For 8 point defects in crystals that contain yttrium we compute the outward shift of the neighbours, defect formation energy and gap between filled and empty levels with r2SCAN, using the unnamed plane-wave code, and collect the results in the table below.

| crystal | crystal structure | defect | mean outward shift of neighbours (Å) | defect formation energy (eV) | gap between filled and empty levels (eV) |
|---|---|---|---|---|---|
| YTaSi2O8 | I-4m2 | Ta-on-Si antisite (site 2 of 2), cell of 36 atoms | 0.17 | 2.74 | 0.071 |
| YSc2InN4 | R3m | N vacancy (next to 3 Sc and 3 Y), cell of 31 atoms | 0.06 | 4.40 | 0.000 |
| YAlIn2O6 | R3 | In-on-Y antisite, cell of 40 atoms | -0.05 | 4.97 | 2.958 |
| BaY2O4 | spinel | Ba vacancy, cell of 27 atoms | 0.10 | 9.13 | 0.391 |
| YPtBi | half-Heusler | Pt-on-Y antisite, cell of 24 atoms | -0.09 | 4.93 | 0.000 |
| YAlO3 | Pnma | Al-on-Y antisite, cell of 40 atoms | -0.09 | 3.87 | 5.843 |
| YNbO4 | P2/c | Y vacancy, cell of 23 atoms | 0.17 | 15.44 | 0.791 |
| YScSi2O7 | C2 | Si vacancy, cell of 32 atoms | 0.22 | 15.77 | 0.699 |

A near match in defect formation energy between the In-on-Y antisite in YAlIn2O6 (4.97 eV) and the Pt-on-Y antisite in YPtBi (4.93 eV) does not carry over to the gap between filled and empty levels, which is 2.958 eV for the one and 0.000 eV for the other. Across the table, the defect formation energy and the gap between filled and empty levels vary without a recognizable pattern. The defects are neutral, and their energies refer to atoms exchanged with the pure elements.